# Mean nearest-neighbour distance, transverse speed of sound and maximum zone-centre phonon frequency without LO shift for crystals that contain nickel

Using EAM as implemented in LAMMPS 22 Jul 2025, the mean nearest-neighbour distance, transverse speed of sound and maximum zone-centre phonon frequency without LO shift were calculated for 8 crystals that contain nickel. The results are shown below. The mean atomic mass is not a result of the calculations. It follows directly from the chemical formula.

| crystal | mean nearest-neighbour distance (Å) | transverse speed of sound (km/s) | mean atomic mass (u) | max. phonon at Γ, no LO shift (cm⁻¹) |
|---|---|---|---|---|
| NiPd2Pt (Pmm2) | 2.6413 | 2.041 | 116.65 | 230 |
| CoNi2Pd2 (R3m) | 2.5798 | 2.293 | 77.83 | 273 |
| Co3Ni3Pd4 (Cm) | 2.5383 | 2.101 | 77.86 | 267 |
| FeNiPt (Imm2) | 2.5247 | 1.839 | 103.21 | 259 |
| Fe2CoNi (Cmmm) | 2.5144 | 2.353 | 57.33 | 297 |
| Fe7Co4Ni3 (Pm) | 2.5098 | 2.309 | 57.34 | 297 |
| Fe4Ni5Pt (P2/m) | 2.4886 | 2.322 | 71.19 | 302 |
| Co2Ni3Cu2 (Cm) | 2.4864 | 2.852 | 60.15 | 306 |

The transverse speed of sound ranges from 1.839 km/s for FeNiPt up to 2.852 km/s for Co2Ni3Cu2. On the whole, a higher maximum zone-centre phonon frequency without LO shift goes with a higher transverse speed of sound in this table.

Not every pair follows this. Although FeNiPt has a higher maximum zone-centre phonon frequency without LO shift than NiPd2Pt (259 cm⁻¹ against 230 cm⁻¹), its transverse speed of sound is lower (1.839 km/s against 2.041 km/s). Averaged over the 3 crystals that contain platinum, the transverse speed of sound is 2.067 km/s, against 2.382 km/s for the remaining crystals.